## Mean nearest-neighbour distances of crystals of space group Cm that contain oxygen

We begin with a table of 15 crystals of space group Cm that contain oxygen and their mean nearest-neighbour distances. The values come from calculations with rigid-ion Morse, carried out in LAMMPS. We should keep in mind that the mean atomic mass is taken from the formula. It is not a calculated result.

```
crystal	mean atomic mass (u)	mean nearest-neighbour distance (Å)
Zr3SnO8	43.36	2.0276
MgSnO3	38.20	2.0165
MgCo5O6	34.58	1.9802
MgZn2O3	33.84	1.9652
MgZn6O7	37.76	1.9642
Zr2TiGeO8	35.91	1.8992
Zr2SiGeO8	34.26	1.8299
MgGeO3	28.99	1.8274
ZrSiSn2O8	40.39	1.7959
ScAl3O6	22.19	1.7941
MgZnGeO4	32.33	1.7893
ZrSi4Ge2SnO16	30.15	1.7825
Mg2Zn2SiGeO8	29.15	1.7707
Si2GeO6	24.98	1.7681
MgSiO3	20.08	1.7484
```

Of all the crystals listed, Zr3SnO8 has the largest mean nearest-neighbour distance, at 2.0276 Å. The smallest mean nearest-neighbour distance belongs to MgSiO3, at 1.7484 Å. If we compare the mean atomic mass with the mean nearest-neighbour distance, we see a general tendency for a higher mean atomic mass to come with a larger mean nearest-neighbour distance. An exception is ZrSiSn2O8. Its mean atomic mass (40.39 u) is higher than that of MgZn2O3 (33.84 u), while its mean nearest-neighbour distance (1.7959 Å) is smaller than that of MgZn2O3 (1.9652 Å).